Using Quantum ESPRESSO 7.5 at the PBE level, the electronic permittivity and band gap were computed for 9 crystals that contain rubidium, and the table below reports them. The structures used here were relaxed beforehand with PBEsol, a separate method from the one used for the properties.

| crystal | structure | electronic relative permittivity | band gap (eV) |
|---|---|---|---|
| RbKPtCl6 | F-43m | 3.33 | 1.8 |
| RbKH2 | P4/mmm | 2.81 | 2.8 |
| RbNbO3 | Amm2 | 5.30 | 2.2 |
| CsRbH2 | P4/mmm | 3.01 | 2.1 |
| RbCl | CsCl type | 2.70 | 5.1 |
| RbH | rock salt | 2.85 | 2.9 |
| RbCdF3 | cubic perovskite | 2.43 | 3.1 |
| RbKAlAgF6 | F-43m | 2.27 | 3.1 |
| CsRb3H4 | Pm-3m | 2.93 | 2.4 |

The two properties tend to move in opposite directions: where the electronic permittivity is higher, the band gap is usually smaller. Not every pair fits the tendency. The electronic permittivity of RbCl (2.70) is higher than that of RbKAlAgF6 (2.27), but the band gap of RbCl, 5.1 eV, is larger than the 3.1 eV found for RbKAlAgF6. Of the crystals in the table, RbCl has the largest band gap, at 5.1 eV, and RbKPtCl6 the smallest band gap, at 1.8 eV.

The measured band gaps are usually larger than those calculated with PBE.